Here we look at 11 crystals that contain gallium. The table shows their band gaps. We calculated these values with HSE06, using VASP. All structures had been relaxed in advance. That relaxation used PBEsol, a different method. The mean atomic mass was not computed by the program. It is simply worked out from the formula.

| crystal | band gap (eV) | mean atomic mass (u) |
|---|---|---|
| Sc3Al2GaN6 (C2/m) | 1.9 | 29 |
| AlGa2N3 (P-3m1) | 3.0 | 35 |
| YScGa2N4 (Pm) | 2.9 | 41 |
| Al3Ga2InP6 (Cm) | 2.2 | 43 |
| GaInN2 (R-3m) | 1.8 | 53 |
| AlGaSe3 (Cc) | 2.5 | 67 |
| YGa5Co (P4/mmm) | 0.0 | 71 |
| AlGaIn2As3P (Pmm2) | 1.4 | 73 |
| Al3Ga4InSb4As4 (Pm) | 0.8 | 79 |
| Ga3Sb2As (I-4m2) | 0.8 | 88 |
| Ga5InSb5N (Pmm2) | 0.0 | 91 |

Let us compare averages. The 3 crystals that contain antimony have a mean band gap of 0.5 eV. The rest have a mean band gap of 2.0 eV. The band gap and the mean atomic mass tend to move in opposite directions. Where the band gap is larger, the mean atomic mass is usually lower. A few crystals may not follow this.

Be careful with this trend. For YScGa2N4, the band gap is 2.9 eV and the mean atomic mass is 41 u. For Sc3Al2GaN6, the band gap is 1.9 eV and the mean atomic mass is 29 u. Here the larger band gap comes with a mean atomic mass that is higher. Likewise, Al3Ga4InSb4As4 and YGa5Co do not fit the tendency. The band gap of Al3Ga4InSb4As4, 0.8 eV, is larger than the 0.0 eV of YGa5Co. Even so, Al3Ga4InSb4As4 has the higher mean atomic mass. Its value is 79 u, while YGa5Co has 71 u.